# Table of calculated effective electron masses for crystals of space group P3m1

For 7 crystals of space group P3m1, the effective electron masses were calculated with GLLB-SC. The calculations were performed with GPAW 26.7.0, and the results are collected in the table. The structures used here were obtained from a previous relaxation with PBEsol. Mean atomic masses were obtained from the chemical formulas rather than from the calculations.

| crystal | electron mass (mₑ) | mean atomic mass (u) |
|---|---|---|
| LiAg2BrCl2 | 0.33 | 62.2 |
| CaZn2O3 | 0.33 | 36.5 |
| Cd2SeS | 0.13 | 84.0 |
| MgCdSe2 | 0.17 | 73.7 |
| Ca2BiCl | 0.31 | 81.1 |
| Cd6SeS5 | 0.16 | 76.1 |
| ScCuS2 | 0.77 | 43.2 |

The largest effective electron mass in the table is found for ScCuS2, at 0.77 mₑ, and the smallest for Cd2SeS, at 0.13 mₑ. The effective electron masses and mean atomic masses in the table are broadly anticorrelated: crystals with a larger effective electron mass mostly show a lower mean atomic mass.

An exception to this trend is Ca2BiCl: its effective electron mass is larger than that of MgCdSe2 (0.31 mₑ vs 0.17 mₑ), yet its mean atomic mass is higher (81.1 u vs 73.7 u). Among the crystals in the table, 3 contain selenium. Their mean effective electron mass is 0.15 mₑ, while that of the others is 0.43 mₑ.